Below are the density of states near the Fermi level and substitution energy of 19 gallium-doped crystals. They were calculated, not measured. The method was PBEsol, and the program was the unnamed code.

```
crystal     crystal structure                      defect  DOS within 0.4 eV of the Fermi level (states/eV per atom)  substitution energy (eV)
CdO                 rock salt  Ga-doped, cell of 32 atoms                                                      0.038                      −1.4
Ge3Sn                    Fmm2  Ga-doped, cell of 32 atoms                                                      0.130                       0.0
SiSn2Pb                P2_1/m  Ga-doped, cell of 32 atoms                                                      0.197                      −0.5
Pt2MoSi3               Pmc2_1  Ga-doped, cell of 24 atoms                                                      0.201                       0.3
NiSi2                fluorite  Ga-doped, cell of 24 atoms                                                      0.256                      −0.1
PdPtSi2                Pmc2_1  Ga-doped, cell of 32 atoms                                                      0.289                       2.7
NiIr2RuSi8               Cmmm  Ga-doped, cell of 24 atoms                                                      0.289                       2.3
ZnAl4Ni                  I422  Ga-doped, cell of 24 atoms                                                      0.359                       0.1
Co3PdSi4                   R3  Ga-doped, cell of 32 atoms                                                      0.385                       3.3
Al7Cu                    P2/m  Ga-doped, cell of 32 atoms                                                      0.386                       0.1
Ti2InN               P6_3/mmc  Ga-doped, cell of 32 atoms                                                      0.508                      −0.4
W2B                    I4/mcm  Ga-doped, cell of 24 atoms                                                      0.558                       2.4
Nb5Si3               P6_3/mcm  Ga-doped, cell of 32 atoms                                                      0.661                       0.9
Cr3Si                   Pm-3n  Ga-doped, cell of 32 atoms                                                      0.674                       1.3
Ba5Sn3                 I4/mcm  Ga-doped, cell of 32 atoms                                                      0.727                       1.4
CaNiGe                 P4/nmm  Ga-doped, cell of 24 atoms                                                      0.735                       0.4
Fe2CoPd                P4/mmm  Ga-doped, cell of 32 atoms                                                      0.816                      −1.1
Fe4CoNi2Pt             P4/mmm  Ga-doped, cell of 32 atoms                                                      0.899                      −0.6
FeCo3                   P-6m2  Ga-doped, cell of 36 atoms                                                      1.162                      −0.8
```

No crystal in the table exceeds the substitution energy of Ga-doped Co3PdSi4, which is 3.3 eV. None falls below that of Ga-doped CdO, which is −1.4 eV. In this table, the density of states near the Fermi level does not follow the substitution energy in any clear way. The 3 crystals that contain iron have a mean substitution energy of −0.8 eV. The others have a mean of 0.8 eV. Each defect is neutral. Its energy counts exchanged atoms against the pure elements.